Below are 9 films with (001) faces. For each, work function and density of states near the Fermi level were computed with rev-vdW-DF2 in VASP. PBE was used for the relaxation that preceded these calculations.

| crystal | crystal structure | film | work function (eV) | DOS within 0.2 eV of the Fermi level (states/eV per atom) |
|---|---|---|---|---|
| Nb4N5(001) | I4/m | 4.3 Å | 3.540 | 0.25 |
| HfN(001) | rock salt | 13.6 Å | 2.715 | 0.30 |
| Zn2Al5(001) | C2/m | 8.3 Å | 4.314 | 0.37 |
| NaHg(001) | Cmcm | 10.7 Å | 3.032 | 0.38 |
| AlNi3Si2(001) | – | 8 Å, Al at the surface | 4.197 | 0.41 |
| RhSe2(001) | Pa-3 | 12.2 Å | 4.969 | 0.43 |
| NiSi(001) | – | 8 Å, Si at the surface | 4.695 | 0.48 |
| AuSn4(001) | Ccce | 13.3 Å | 4.426 | 0.58 |
| VPt2(001) | – | 13 Å, Pt at the surface | 5.513 | 1.16 |

Where the density of states near the Fermi level is higher, the work function is mostly larger too. AuSn4(001) breaks the tendency. With 0.58 states/eV per atom, its density of states near the Fermi level is higher than the 0.43 states/eV per atom of RhSe2(001). Its work function of 4.426 eV is smaller than the 4.969 eV of RhSe2(001). The highest density of states near the Fermi level belongs to VPt2(001) (1.16 states/eV per atom), and the lowest density of states near the Fermi level to Nb4N5(001) (0.25 states/eV per atom).